For 14 crystals that contain cadmium, the following table gives the minimum direct gap and Young's modulus as calculated with AM05 in SIESTA 5.4.2.

| crystal | minimum direct gap (eV) | Young's modulus (GPa) |
|---|---|---|
| CdS (wurtzite) | 1.344 | 45.8 |
| InCd2AgSe4 (I-42m) | 0.254 | 40.0 |
| Ga2CdS4 (I-4) | 2.300 | 55.8 |
| Cd3SeS2 (Imm2) | 1.004 | 46.7 |
| Cd2SeS (P-4m2) | 0.938 | 46.0 |
| CdTe (wurtzite) | 0.775 | 33.7 |
| CdSe (wurtzite) | 0.724 | 40.9 |
| Na2Cd3Te4 (P-43m) | 1.037 | 22.5 |
| MgCdO2 (P3m1) | 0.824 | 80.2 |
| Ga2CdO4 (I-4) | 1.771 | 65.9 |
| MgCd2Se3 (P6_3mc) | 1.178 | 40.8 |
| ZnCd3Se4 (P-43m) | 0.842 | 47.2 |
| MgCd2Te3 (P6_3mc) | 1.185 | 32.6 |
| Zn2CdHgS4 (Cm) | 1.025 | 59.1 |

The minimum direct gap is largest for Ga2CdS4, at 2.300 eV, and smallest for InCd2AgSe4, at 0.254 eV. Comparing the minimum direct gap with the Young's modulus, we see no consistent pattern in this table. With 1.037 eV and 1.025 eV, the minimum direct gap of Na2Cd3Te4 and Zn2CdHgS4 is almost equal, while the Young's modulus is 22.5 GPa for Na2Cd3Te4 and 59.1 GPa for Zn2CdHgS4.